Results for crystals of two elements, density and band gap

The table below lists density and band gap for 9 crystals of two elements, all calculated with vdW-DF-C09 in SIESTA.

```
crystal    structure  density (g/cm³)  band gap (eV)
SrCl2       fluorite              3.2           5.40
NaN3            C2/m              2.0           3.88
AlN      zinc blende              3.2           3.25
ZnO      zinc blende              5.7           0.78
MoS2             R3m              5.1           0.76
InPd7          Fm-3m             11.8           0.00
TiSi       NiAs type              4.3           0.00
ScAg4           I4/m              9.2           0.00
NbW2            Fmmm             15.6           0.00
```

Crystals with a larger band gap mostly have a lower density, though not in every case. Against the tendency, ZnO and TiSi stand the other way round in density: ZnO has the larger band gap (0.78 eV vs. 0.00 eV), but a density of 5.7 g/cm³, which is higher than 4.3 g/cm³.